## Electron affinity, band gap and ionisation energy of sheets that contain selenium

Calculated values, HSEsol in VASP: electron affinity, band gap and ionisation energy for 6 sheets that contain selenium, one row per crystal. Before these runs, the structures were relaxed with r2SCAN+D3(BJ).

| crystal | form | electron affinity (eV) | band gap (eV) | ionisation energy (eV) |
|---|---|---|---|---|
| ZrSn3Se8 | 2 layers | 5.8 | 0.890 | 6.664 |
| In2TeSe | single layer | 4.1 | 2.093 | 6.145 |
| Hf2TiSe3S3 | 2 layers | 5.2 | 0.919 | 6.140 |
| Bi2Te2Se | 3 layers | 4.7 | 0.801 | 5.538 |
| BiSbTe2Se | 2 layers | 4.6 | 0.823 | 5.389 |
| Sb4Te5Se | 3 layers | 4.5 | 0.524 | 5.046 |

I see a tendency for the ionisation energy to be higher where the band gap is larger. In2TeSe and ZrSn3Se8 do not fit the trend: band gap 2.093 eV against 0.890 eV, yet ionisation energy 6.145 eV against 6.664 eV, so the ionisation energy of In2TeSe is lower.